# Crystals that contain chlorine compared by volume per atom and density

We ran PET-OMat-S+D3(BJ) calculations in UPET 0.3.1 for 19 crystals that contain chlorine, and the table gives their volume per atom and density. The mean atomic mass is not a result of the calculations. It follows directly from the formula.

```
crystal       structure  volume per atom (Å³)  mean atomic mass (u)  density (g/cm³)
Li4BrCl3          Pm-3m                 16.85                    27             2.64
H17C20N2ClO4         P1                  9.78                     9             1.48
CaH2CClO3          C2/m                 11.77                    17             2.43
LaCl3            P6_3/m                 26.05                    61             3.91
Li2BrCl          P4/mmm                 17.73                    32             3.03
K3ScCl6           Fm-3m                 30.93                    37             2.01
Na2La2AsCl5      I4/mmm                 30.99                    58             3.09
ZnCl2            Pna2_1                 24.74                    45             3.05
SnH9C3Cl         P2_1/m                 11.66                    14             2.03
K3BrCl2            Immm                 32.32                    45             2.30
CdHg3Cl8          P-42m                 27.85                    83             4.96
Be4IBr6Cl            Pm                 26.93                    56             3.48
CsRbScTlCl6       F-43m                 33.31                    68             3.39
AgCl          rock salt                 20.84                    72             5.71
Cs2LaAgCl6        Fm-3m                 32.68                    73             3.69
K3InCl6           Fm-3m                 31.67                    44             2.33
ZrCl2               R3m                 21.02                    54             4.27
K3BiCl6           Fm-3m                 35.02                    54             2.56
Rb2InAgCl6        Fm-3m                 28.14                    61             3.58
```

AgCl tops the table in density with 5.71 g/cm³, while H17C20N2ClO4 comes last with 1.48 g/cm³. The density and the mean atomic mass tend to rise together: a higher density usually comes with a higher mean atomic mass. An exception appears with ZrCl2 (density 4.27 g/cm³, mean atomic mass 54 u) and CsRbScTlCl6 (density 3.39 g/cm³, mean atomic mass 68 u): the crystal with the higher density, ZrCl2, has the lower mean atomic mass. Although the atoms of CsRbScTlCl6 are heavier, it is the less dense of the two, because its volume per atom is 33.31 Å³ compared with 21.02 Å³ for ZrCl2. A mean density of 1.98 g/cm³ holds for the 3 crystals that contain carbon, compared with 3.38 g/cm³ for the others.